Here we look at 7 crystals of space group I-4. For each one, the table gives the elastic constant C13, mean nearest-neighbour distance, maximum zone-centre phonon frequency without LO shift and minimum optical phonon frequency as calculated with PET-MAD-S 1.6 using UPET.

| crystal | C13 (GPa) | mean nearest-neighbour distance (Å) | max. phonon at Γ, no LO shift (cm⁻¹) | min. optical phonon at Γ (cm⁻¹) |
|---|---|---|---|---|
| YGaAg2H8 | 42.4 | 1.82 | 1839.0 | 53 |
| YAlAg2H8 | 43.3 | 1.82 | 1901.2 | 53 |
| YInAg2H8 | 42.3 | 1.91 | 1444.2 | 38 |
| HfSi4C5 | 149.5 | 1.91 | 824.1 | 207 |
| MgGeSn2N4 | 105.9 | 1.99 | 682.3 | 67 |
| Al4GaP5 | 58.5 | 2.37 | 434.0 | 138 |
| AlGaHgSe4 | 30.5 | 2.45 | 366.2 | 47 |

One trend stands out: when the elastic constant C13 is higher, the minimum optical phonon frequency is in most cases higher too. Exceptions do occur, such as YInAg2H8 compared with AlGaHgSe4. With 42.3 GPa against 30.5 GPa, YInAg2H8 has the higher elastic constant C13, but its minimum optical phonon frequency (38 cm⁻¹) is lower than that of AlGaHgSe4 (47 cm⁻¹). Looking down the column, HfSi4C5 has the highest minimum optical phonon frequency in the table (207 cm⁻¹), while YInAg2H8 has the lowest (38 cm⁻¹).